Computed maximum atomic spin moments across crystals that contain chromium

Calculations with FLEUR at the revPBE level have now been completed for 9 crystals that contain chromium, and the table gives their maximum atomic spin moments. As input, the calculations used structures previously relaxed with PBEsol. The column of mean atomic masses follows from each formula and needs no calculation.

| crystal | structure | mean atomic mass (u) | max. spin moment of an atom (μB) |
|---|---|---|---|
| CrFe | CsCl type | 53.9 | 1.2 |
| CrCdTeS | P3m1 | 81.0 | 3.1 |
| CrSb2 | Pnnm | 98.5 | 2.1 |
| LaCrGe3 | P6_3/mmc | 81.8 | 1.4 |
| Zr2Ta3CrN6 | P3m1 | 71.8 | 2.2 |
| ZrCrN2 | P4/mmm | 42.8 | 2.6 |
| CrN | I4/mmm | 33.0 | 2.1 |
| Cr3MoO8 | P2/m | 31.7 | 2.1 |
| TiCrCN | Cm | 31.5 | 1.7 |

Across these crystals, mean atomic mass does not follow maximum atomic spin moment in any obvious way. Ranked by maximum atomic spin moment, CrCdTeS stands at the top with 3.1 μB and CrFe at the bottom with 1.2 μB.